## Maximum gap near the Fermi level and substitution energy for a set of point defects in crystals that contain chlorine

The table below lists the maximum gap near the Fermi level and substitution energy of 12 point defects in crystals that contain chlorine, calculated with PBEsol in GPAW.

| crystal | crystal structure | defect | max. gap near the Fermi level (eV) | substitution energy (eV) |
|---|---|---|---|---|
| KClO3 | R3m | Rb-doped, cell of 35 atoms | 5.0 | 0.0 |
| LiBiCl6 | R-3 | Na-doped, cell of 32 atoms | 4.1 | 0.0 |
| KCl | rock salt | S-doped, cell of 32 atoms | 4.0 | 3.6 |
| CsCl | CsCl type | Se-doped, cell of 32 atoms | 4.0 | 3.4 |
| Cs4ZnCl6 | Im-3m | Br-doped, cell of 33 atoms | 3.5 | 0.3 |
| SrCl2 | fluorite | Hg-doped, cell of 48 atoms | 3.2 | 6.2 |
| K2SnCl6 | P2_1/c | Na-doped, cell of 36 atoms | 2.9 | 0.7 |
| AlGaCl6 | – | Pb-doped, sheet, cell of 32 atoms | 2.5 | 1.7 |
| Cs2LiInCl4 | P4mm | Te-doped, cell of 32 atoms | 2.3 | 3.8 |
| Cs2PdCl4 | P4/mmm | Ga-doped, cell of 28 atoms | 1.5 | −0.7 |
| CdHClO | P6_3mc | Ag-doped, cell of 32 atoms | 1.5 | 2.8 |
| Cs2InAgCl6 | Fm-3m | Mg-doped, cell of 40 atoms | 0.6 | −2.7 |

I don't see a clear connection between the maximum gap near the Fermi level and the substitution energy in these results. The 3 crystals that contain potassium have a mean maximum gap near the Fermi level of 4.0 eV, the others one of 2.6 eV.

These are neutral defects, and the energies count atoms as exchanged with the pure elements.